Exercise: density and volume per atom across crystals of space group P-4m2

In this exercise we work with 16 crystals of space group P-4m2, whose density and volume per atom were computed at the r2SCAN level in VASP 6.6.1. Keep in mind that the mean atomic mass follows from the formula alone.

| crystal | density (g/cm³) | mean atomic mass (u) | volume per atom (Å³) |
|---|---|---|---|
| Mg2PbP2 | 4.805 | 63.55 | 21.96 |
| Fe3Co2Ni7 | 8.878 | 58.02 | 10.85 |
| BeCuS2 | 3.596 | 34.17 | 15.78 |
| MgCdSe2 | 4.449 | 73.66 | 27.49 |
| LuNbO4 | 8.190 | 55.31 | 11.21 |
| In3CuSb2Se2 | 5.660 | 101.18 | 29.68 |
| WMo3N2 | 11.509 | 83.28 | 12.02 |
| WSnS4 | 5.756 | 71.80 | 20.71 |
| ZrNbO4 | 6.285 | 41.35 | 10.93 |
| MgHgTe2 | 5.760 | 120.02 | 34.60 |
| MgCd3Cu8 | 8.424 | 72.49 | 14.29 |
| Ga2AsP | 4.749 | 61.34 | 21.44 |
| In4Sb3As | 5.574 | 112.44 | 33.50 |
| AlInP2 | 3.692 | 50.94 | 22.91 |
| Ca3LaPb8 | 7.875 | 159.73 | 33.68 |
| Al2GaIn3Sb6 | 5.163 | 99.89 | 32.13 |

Volume per atom and mean atomic mass tend to move together here, a larger volume per atom mostly coming with a higher mean atomic mass. Against the tendency, AlInP2 combines a larger volume per atom than WMo3N2 (22.91 Å³ against 12.02 Å³) with a mean atomic mass that is lower (50.94 u against 83.28 u). The volume per atom ranges from 10.85 Å³ for Fe3Co2Ni7 up to 34.60 Å³ for MgHgTe2.